## Poisson's ratio, elastic constant C44 and shear modulus for a set of crystals that contain nitrogen

With PET-MAD-S 1.6 in UPET 0.3.1, the Poisson's ratio, elastic constant C44 and shear modulus were calculated for 8 crystals that contain nitrogen. The table collects the results. The column for mean atomic mass comes straight from the formula of each crystal, not from the calculations.

```json
[
  {"crystal": "TiTaN2 (P-6m2)", "Poisson's ratio": 0.203, "C44 (GPa)": 180.1, "shear modulus (GPa)": 200, "mean atomic mass (u)": 64},
  {"crystal": "Hf2Nb2CN3 (R-3m)", "Poisson's ratio": 0.267, "C44 (GPa)": 166.9, "shear modulus (GPa)": 132, "mean atomic mass (u)": 75},
  {"crystal": "ScAl2GaN4 (R-3m)", "Poisson's ratio": 0.210, "C44 (GPa)": 150.2, "shear modulus (GPa)": 172, "mean atomic mass (u)": 28},
  {"crystal": "Hf2MoCN2 (P3m1)", "Poisson's ratio": 0.280, "C44 (GPa)": 139.1, "shear modulus (GPa)": 118, "mean atomic mass (u)": 82},
  {"crystal": "GeSn2N4 (I-42d)", "Poisson's ratio": 0.263, "C44 (GPa)": 100.4, "shear modulus (GPa)": 63, "mean atomic mass (u)": 52},
  {"crystal": "GeSn5N8 (I-4)", "Poisson's ratio": 0.305, "C44 (GPa)": 82.4, "shear modulus (GPa)": 50, "mean atomic mass (u)": 56},
  {"crystal": "Mg3GaN (Pm-3m)", "Poisson's ratio": 0.226, "C44 (GPa)": 65.7, "shear modulus (GPa)": 49, "mean atomic mass (u)": 31},
  {"crystal": "AlGa2AsN2 (P3m1)", "Poisson's ratio": 0.306, "C44 (GPa)": 57.2, "shear modulus (GPa)": 57, "mean atomic mass (u)": 45}
]
```

The highest shear modulus in the table belongs to TiTaN2, at 200 GPa, and the lowest to Mg3GaN, at 49 GPa. A higher shear modulus usually goes with a higher elastic constant C44 in this table, with some exceptions. Against this tendency, ScAl2GaN4 has a higher shear modulus than Hf2Nb2CN3 (172 GPa against 132 GPa) but a lower elastic constant C44 (150.2 GPa against 166.9 GPa).